Computed values of density, density of states near the Fermi level and Fermi velocity for crystals that contain nitrogen

Below are 10 crystals that contain nitrogen with their density, density of states near the Fermi level and Fermi velocity. All values are calculated, with HSE06 in the unnamed plane-wave code.

```json
[
  {"crystal": "ScVN2", "structure": "R-3m", "density (g/cm³)": 5.362, "DOS within 0.2 eV of the Fermi level (states/eV per atom)": 0.32, "mean Fermi velocity (×10⁵ m/s)": 4.5},
  {"crystal": "ScHfN2", "structure": "R-3m", "density (g/cm³)": 9.152, "DOS within 0.2 eV of the Fermi level (states/eV per atom)": 0.19, "mean Fermi velocity (×10⁵ m/s)": 9.8},
  {"crystal": "HfCuN2", "structure": "P3m1", "density (g/cm³)": 9.483, "DOS within 0.2 eV of the Fermi level (states/eV per atom)": 0.60, "mean Fermi velocity (×10⁵ m/s)": 3.3},
  {"crystal": "Nb2AlN", "structure": "R-3m", "density (g/cm³)": 6.745, "DOS within 0.2 eV of the Fermi level (states/eV per atom)": 0.51, "mean Fermi velocity (×10⁵ m/s)": 3.5},
  {"crystal": "HfN", "structure": "rock salt", "density (g/cm³)": 13.838, "DOS within 0.2 eV of the Fermi level (states/eV per atom)": 0.26, "mean Fermi velocity (×10⁵ m/s)": 12.4},
  {"crystal": "WN", "structure": "WC type", "density (g/cm³)": 16.373, "DOS within 0.2 eV of the Fermi level (states/eV per atom)": 0.43, "mean Fermi velocity (×10⁵ m/s)": 8.4},
  {"crystal": "AlWN2", "structure": "P3m1", "density (g/cm³)": 9.050, "DOS within 0.2 eV of the Fermi level (states/eV per atom)": 0.56, "mean Fermi velocity (×10⁵ m/s)": 2.8},
  {"crystal": "ScZrN2", "structure": "R-3m", "density (g/cm³)": 5.892, "DOS within 0.2 eV of the Fermi level (states/eV per atom)": 0.21, "mean Fermi velocity (×10⁵ m/s)": 9.2},
  {"crystal": "CoN", "structure": "zinc blende", "density (g/cm³)": 6.561, "DOS within 0.2 eV of the Fermi level (states/eV per atom)": 0.59, "mean Fermi velocity (×10⁵ m/s)": 5.9},
  {"crystal": "Na3N", "structure": "ReO3 type", "density (g/cm³)": 1.327, "DOS within 0.2 eV of the Fermi level (states/eV per atom)": 0.55, "mean Fermi velocity (×10⁵ m/s)": 1.3}
]
```

In this table the highest density of states near the Fermi level belongs to HfCuN2, with 0.60 states/eV per atom, and the lowest density of states near the Fermi level to ScHfN2, with 0.19 states/eV per atom. In most pairs of crystals, the one with the higher Fermi velocity has the lower density of states near the Fermi level. The tendency does not hold for HfCuN2 and Na3N. The Fermi velocity of HfCuN2 is higher (3.3 ×10⁵ m/s against 1.3 ×10⁵ m/s), but its density of states near the Fermi level (0.60 states/eV per atom) is higher than that of Na3N (0.55 states/eV per atom).